### Results for films that contain cobalt: maximum atomic spin moment and density of states near the Fermi level

Using GPAW with revPBE, I obtained the maximum atomic spin moment and density of states near the Fermi level of 9 films that contain cobalt, listed in the table below. Prior to these calculations, the crystal structures were relaxed with PBE.

```json
[
  {"crystal": "Co2NiIr(110)", "crystal structure": "Pmmm", "film": "6.3 Å", "max. spin moment of an atom (μB)": 1.9, "DOS within 0.2 eV of the Fermi level (states/eV per atom)": 1.40},
  {"crystal": "Co4Ir(100)", "crystal structure": "C2/m", "film": "7.3 Å", "max. spin moment of an atom (μB)": 1.9, "DOS within 0.2 eV of the Fermi level (states/eV per atom)": 1.34},
  {"crystal": "Co2B(101)", "crystal structure": "I4/mcm", "film": "8.1 Å", "max. spin moment of an atom (μB)": 1.3, "DOS within 0.2 eV of the Fermi level (states/eV per atom)": 1.17},
  {"crystal": "TiCo2Pt(110)", "crystal structure": "–", "film": "8 Å, Pt at the surface", "max. spin moment of an atom (μB)": 1.6, "DOS within 0.2 eV of the Fermi level (states/eV per atom)": 1.10},
  {"crystal": "FeCo2Ni2Pd(001)", "crystal structure": "–", "film": "12 Å, Pd at the surface", "max. spin moment of an atom (μB)": 2.7, "DOS within 0.2 eV of the Fermi level (states/eV per atom)": 1.03},
  {"crystal": "Co5Pd2(0001)", "crystal structure": "–", "film": "14 Å, Pd at the surface", "max. spin moment of an atom (μB)": 1.8, "DOS within 0.2 eV of the Fermi level (states/eV per atom)": 1.02},
  {"crystal": "FeCoNi(001)", "crystal structure": "–", "film": "12 Å, Fe at the surface", "max. spin moment of an atom (μB)": 2.9, "DOS within 0.2 eV of the Fermi level (states/eV per atom)": 0.90},
  {"crystal": "MnCo2Pd(110)", "crystal structure": "P4mm", "film": "7.8 Å", "max. spin moment of an atom (μB)": 3.9, "DOS within 0.2 eV of the Fermi level (states/eV per atom)": 0.86},
  {"crystal": "TiCo(110)", "crystal structure": "–", "film": "8 Å, Ti at the surface", "max. spin moment of an atom (μB)": 0.7, "DOS within 0.2 eV of the Fermi level (states/eV per atom)": 0.79}
]
```

The maximum atomic spin moment ranges from 0.7 μB for TiCo(110) to 3.9 μB for MnCo2Pd(110). In this table I see no clear relation between the maximum atomic spin moment and the density of states near the Fermi level. Averaged over the 3 crystals that contain palladium, the maximum atomic spin moment is 2.8 μB. For the remaining crystals, the mean is 1.7 μB.